Transverse speed of sound and Young's modulus across a set of crystals that contain tantalum

Each row of the table is one of 12 crystals that contain tantalum. The columns hold transverse speed of sound and Young's modulus. These were obtained from calculations with PET-OMat-S in UPET.

| crystal | structure | transverse speed of sound (km/s) | Young's modulus (GPa) |
|---|---|---|---|
| TaCu | R-3m | 1.5 | 80 |
| TaAg5 | C2/m | 1.6 | 81 |
| TaCoRuMo | Pmmm | 2.4 | 195 |
| Ta2CuRu | P4mm | 2.3 | 198 |
| TaNbAl2O8 | Cm | 3.9 | 204 |
| TaVC | P3m1 | 2.9 | 245 |
| TaIr | P4/mmm | 2.3 | 265 |
| Ta4Nb3C7 | R3m | 3.9 | 430 |
| TaNbVC3 | C2/m | 4.4 | 450 |
| TiTa7C8 | Pmmm | 3.7 | 450 |
| Ta3NbN4 | C2/c | 3.7 | 456 |
| Ta2WMoC4 | Amm2 | 3.8 | 468 |

For TaNbVC3, the transverse speed of sound is 4.4 km/s. No other crystal in the table reaches this value. At the other end, TaCu has the lowest transverse speed of sound, 1.5 km/s. Crystals with a higher Young's modulus mostly have a higher transverse speed of sound as well.

The tendency does not hold for every pair. For TiTa7C8, the Young's modulus is higher than for TaNbAl2O8 (450 GPa and 204 GPa), but the transverse speed of sound is lower (3.7 km/s and 3.9 km/s). A further exception concerns Ta3NbN4 and Ta4Nb3C7. Of the two, Ta3NbN4 has the higher Young's modulus: 456 GPa compared with 430 GPa. Yet the transverse speed of sound of Ta3NbN4 is lower than that of Ta4Nb3C7: 3.7 km/s compared with 3.9 km/s. The mean transverse speed of sound is 4.0 km/s for the 4 crystals that contain niobium and 2.6 km/s for all others.